All change in volume per atom and distance to the site's neighbours values for the 9 point defects in crystals that contain indium below were calculated in SIESTA at the vdW-DF-C09 level.

```
crystal	crystal structure	defect	change in volume (%)	mean distance to neighbours (Å)
InBr	Cmcm	S-doped, cell of 24 atoms	-4.28	2.854
In3SbAs2	Cm	16.7% Cd	-1.12	2.690
InSb	zinc blende	Al-doped, cell of 32 atoms	-1.08	2.710
InTe	I4/mcm	Al-doped, cell of 32 atoms	-0.66	2.694
In4As3P	P-42m	8.33% S, +1.6% biaxial strain in the (001) plane	0.21	2.689
In4Se3S	P3m1	8.33% Br	0.57	2.891
Sc2GaIn2N5	R3m	6.67% C	0.81	2.279
CaIn2	Cmcm	6.25% Pb, +1% biaxial strain in the (10-10) plane	0.93	3.303
InCuO2	P6_3/mmc	25% Sn, −3.6% biaxial strain in the (0001) plane	1.24	2.228
```

The distance to the site's neighbours ranges from 2.228 Å for InCuO2 with 25% Sn up to 3.303 Å for CaIn2 with 6.25% Pb. The distance to the site's neighbours and the change in volume per atom show no clear relation to each other in this table. S-doped InBr and In4Se3S with 8.33% Br have nearly the same distance to the site's neighbours, 2.854 Å and 2.891 Å, but clearly different values of the change in volume per atom, −4.28 % and 0.57 %.